**Table of volume per atom and effective electron mass for crystals that contain hafnium**

Calculations with PBE+U in the unnamed code yield the volume per atom and effective electron mass of the 9 crystals that contain hafnium in the table. The mean atomic mass comes from the formula, not from the calculations.

```
crystal              mean atomic mass (u)  volume per atom (Å³)  electron mass (mₑ)
HfGeO4 (P-4m2)                      52.52                 10.94                 0.2
HfGeO4 (P-42_1m)                    52.52                 11.30                 0.4
HfGeO4 (Cmmm)                       52.52                 11.33                 0.3
Zr2HfSiO8 (Cmm2)                    43.08                 11.65                 1.0
HfTi2Pb3O9 (P4/mmm)                 69.32                 13.25                 1.0
SrCaHf2O6 (Cmmm)                    58.07                 13.66                 0.5
Ba2HfTiO6 (P4/mmm)                  59.70                 14.02                 0.7
La2HfPbO6 (R-3)                     75.95                 16.67                 2.1
HfGeO4 (F-43m)                      52.52                 25.84                 0.7
```

Crystals with a larger volume per atom tend to have a larger effective electron mass as well. A counterexample is SrCaHf2O6, whose volume per atom of 13.66 Å³ is larger than the 11.65 Å³ of Zr2HfSiO8, while its effective electron mass, 0.5 mₑ, is smaller than the 1.0 mₑ found for Zr2HfSiO8.